The maximum zone-centre phonon frequency without LO shift, elastic constant C33 and elastic constant C11 of crystals of space group I-42m

For 7 crystals of space group I-42m we list here the maximum zone-centre phonon frequency without LO shift, elastic constant C33 and elastic constant C11, which were obtained from calculations with PET-OMat-S, carried out in UPET 0.3.1. Unlike the other columns, the mean atomic mass requires no calculation of this kind, since it is fixed by the formula alone.

| crystal | max. phonon at Γ, no LO shift (cm⁻¹) | C33 (GPa) | mean atomic mass (u) | C11 (GPa) |
|---|---|---|---|---|
| Ga2TlCuTe4 | 166 | 36 | 114.7 | 38.7 |
| CdCu2PbTe4 | 161 | 53 | 119.6 | 53.2 |
| BeAl2SiAs4 | 506 | 119 | 48.8 | 112.7 |
| BeAl2SiP4 | 549 | 146 | 26.9 | 136.1 |
| Co4PtRuSi6 | 396 | 211 | 58.4 | 238.9 |
| AlFe6PN2 | 626 | 302 | 42.1 | 274.9 |
| BeAl2SiN4 | 790 | 341 | 18.4 | 317.1 |

The highest elastic constant C33 in the table belongs to BeAl2SiN4 and the lowest to Ga2TlCuTe4, the two values being 341 GPa and 36 GPa. Indeed, if the crystals are sorted by elastic constant C33, they stand in exactly the same order as when sorted by elastic constant C11, without a single exception.

Whether all of these crystals can be made is not something these calculations can tell, and several of them are known only on paper.